The table lists volume per atom and formation energy for 15 crystals of space group P2_1, calculated with SevenNet-0 in SevenNet. Mean atomic masses come from the chemical formulas, not from the calculations.

<table>
<tr><th>crystal</th><th>mean atomic mass (u)</th><th>volume per atom (Å³)</th><th>formation energy (eV/atom)</th></tr>
<tr><td>AlPO4</td><td>20.3</td><td>16.3</td><td>-2.7014</td></tr>
<tr><td>TiGeN2O</td><td>32.9</td><td>15.7</td><td>-1.2376</td></tr>
<tr><td>ZrTiO4</td><td>33.8</td><td>11.1</td><td>-3.1701</td></tr>
<tr><td>TiNbO4</td><td>34.1</td><td>12.1</td><td>-2.6376</td></tr>
<tr><td>YNbO4</td><td>41.0</td><td>12.5</td><td>-3.0194</td></tr>
<tr><td>GeSnO4</td><td>42.6</td><td>19.4</td><td>-1.4942</td></tr>
<tr><td>ZrTiS4</td><td>44.6</td><td>19.0</td><td>-1.2706</td></tr>
<tr><td>ScTaO4</td><td>48.3</td><td>11.2</td><td>-3.1953</td></tr>
<tr><td>HfGeO4</td><td>52.5</td><td>25.6</td><td>-2.5257</td></tr>
<tr><td>CoPdSi2</td><td>55.4</td><td>12.6</td><td>-0.5092</td></tr>
<tr><td>MnGaFeAs</td><td>63.9</td><td>13.3</td><td>-0.1421</td></tr>
<tr><td>ZrTiSe4</td><td>75.8</td><td>22.5</td><td>-1.0920</td></tr>
<tr><td>Cs2GaBSe6</td><td>82.0</td><td>33.4</td><td>-0.6939</td></tr>
<tr><td>PdRuGe2</td><td>88.2</td><td>15.2</td><td>-0.3921</td></tr>
<tr><td>Cu5Au5Sn2</td><td>128.3</td><td>16.4</td><td>-0.0112</td></tr>
</table>

Cu5Au5Sn2 has the highest formation energy in the table (-0.0112 eV/atom), and ScTaO4 has the lowest formation energy (-3.1953 eV/atom). A higher formation energy generally goes with a higher mean atomic mass here, though not in every case. An exception: TiGeN2O has a higher formation energy than ScTaO4 (-1.2376 eV/atom against -3.1953 eV/atom), yet its mean atomic mass is lower (32.9 u against 48.3 u). In the series ZrTiO4 -3.1701 eV/atom, ZrTiS4 -1.2706 eV/atom, ZrTiSe4 -1.0920 eV/atom, where one element moves down its group, the formation energy rises at each step. The 8 crystals that contain oxygen have a mean formation energy of -2.4977 eV/atom, the others one of -0.5873 eV/atom.

Some of these crystals exist only on paper, and calculations of this kind do not show which of them can be made.